**Estimated Vickers hardness, formation energy and Poisson's ratio of crystals that contain germanium**

Here we compare 14 crystals that contain germanium. For each, the table gives the estimated Vickers hardness, formation energy and Poisson's ratio. These were calculated with MACE-MPA-0, using MACE.

```
crystal           estimated Vickers hardness (GPa)  formation energy (eV/atom)  Poisson's ratio
Ge2SnC3 (P3m1)                                10.3                       0.618           0.2865
Ge7C (Cm)                                      5.0                       0.280           0.2988
Si2GeC (I-42d)                                 5.9                       0.200           0.3479
Si7GeSnC7 (R3m)                               12.5                       0.179           0.2752
Si8GeSn3 (P31m)                                4.9                       0.122           0.2979
Ge3Sn3N8 (P-6)                                 7.2                       0.088           0.3266
SiGeSn2 (P2_1/m)                               2.8                       0.087           0.3385
Si7Ge8Sn (F-43m)                               5.6                       0.051           0.2754
Ge2SnN4 (P2_1/m)                               7.7                       0.018           0.3561
Si7Ge5 (Cm)                                    6.7                       0.015           0.2630
SiGe11 (P3m1)                                  6.5                       0.005           0.2576
Si5Ge (C2/m)                                   7.1                       0.005           0.2614
Si9Ge (I-4)                                    7.2                       0.004           0.2610
Si5GeC4 (I-4m2)                               13.2                      -0.083           0.2813
```

In this table, knowing the formation energy of a crystal tells us little about its estimated Vickers hardness. The highest estimated Vickers hardness in the table is that of Si5GeC4. The lowest is that of SiGeSn2. The formation energy of Ge3Sn3N8 is 0.088 eV/atom, and that of SiGeSn2 is 0.087 eV/atom. These are close. The estimated Vickers hardness is not: 7.2 GPa for Ge3Sn3N8, 2.8 GPa for SiGeSn2. Consider the 5 crystals that contain carbon. Their estimated Vickers hardness averages 9.4 GPa. For all other crystals, the average is 6.2 GPa.